For 8 crystals of two elements, we calculated the bulk modulus and volume per atom with PBE in CP2K 2026.2, and the results are collected below.

```
crystal             bulk modulus (GPa)  volume per atom (Å³)
RhRu (P4/mmm)                   287.30                14.051
HfC (NiAs type)                 213.50                13.043
FeAs2 (Pnnm)                    139.46                15.475
YB6 (Pm-3m)                     170.57                 9.829
YN (NiAs type)                  146.64                15.139
AlRu (CsCl type)                202.70                13.541
HgSe (zinc blende)               41.80                31.044
WPb2 (P6_422)                    90.32                22.848
```

- The volume per atom and the bulk modulus run roughly against each other in this table, in that a larger volume per atom usually comes with a lower bulk modulus.
- Comparing RhRu and YB6 shows an exception. The volume per atom is larger for RhRu (14.051 Å³) than for YB6 (9.829 Å³). The bulk modulus, however, is higher for RhRu (287.30 GPa) than for YB6 (170.57 GPa).
- RhRu has the highest bulk modulus in the table, at 287.30 GPa, while HgSe has the lowest bulk modulus, at 41.80 GPa.